For 15 crystals of space group Pm-3n I ran PBEsol+DMFT calculations in w2dynamics. The table gives the resulting Sommerfeld coefficient and maximum lasting d-shell moment. The structures were relaxed beforehand with r2SCAN. The DMFT results are for the paramagnetic state at 600 K. I took the mean atomic mass from the formula, not from the calculations.

| crystal | mean atomic mass (u) | Sommerfeld coefficient γ (mJ/(K²·mol of atoms)) | max. lasting moment of a d shell (μB) |
|---|---|---|---|
| Fe3As | 61 | 28.72 | 1.842 |
| V3Al | 45 | 8.29 | 0.462 |
| V3Ge | 56 | 5.99 | 0.301 |
| Nb3Al | 76 | 4.80 | 0.194 |
| Ti3Ir | 84 | 4.72 | 0.199 |
| V3Ni | 53 | 4.59 | 0.303 |
| RhMo3 | 98 | 3.75 | 0.151 |
| IrMo3 | 120 | 3.30 | 0.153 |
| Nb3Si | 77 | 3.26 | 0.141 |
| PtMo3 | 121 | 2.95 | 0.136 |
| Nb3Ni | 84 | 2.91 | 0.108 |
| Cr3Si | 46 | 2.01 | 0.135 |
| Mo3Si | 79 | 1.23 | 0.000 |
| Ta3Rh | 161 | 1.11 | 0.033 |
| Nb3Sb | 100 | 1.04 | 0.049 |

Crystals with a larger maximum lasting d-shell moment mostly have a larger Sommerfeld coefficient too. One exception: V3Ni has a larger maximum lasting d-shell moment than Nb3Al, 0.303 μB against 0.194 μB, but its Sommerfeld coefficient is smaller, 4.59 mJ/(K²·mol of atoms) against 4.80 mJ/(K²·mol of atoms). I see one more departure in Nb3Sb and Mo3Si. Although Nb3Sb has the larger maximum lasting d-shell moment at 0.049 μB (Mo3Si: 0.000 μB), the Sommerfeld coefficient of Nb3Sb is smaller, at 1.04 mJ/(K²·mol of atoms) compared with 1.23 mJ/(K²·mol of atoms) for Mo3Si. Of all entries, Fe3As has the largest maximum lasting d-shell moment (1.842 μB) and Mo3Si the smallest (0.000 μB).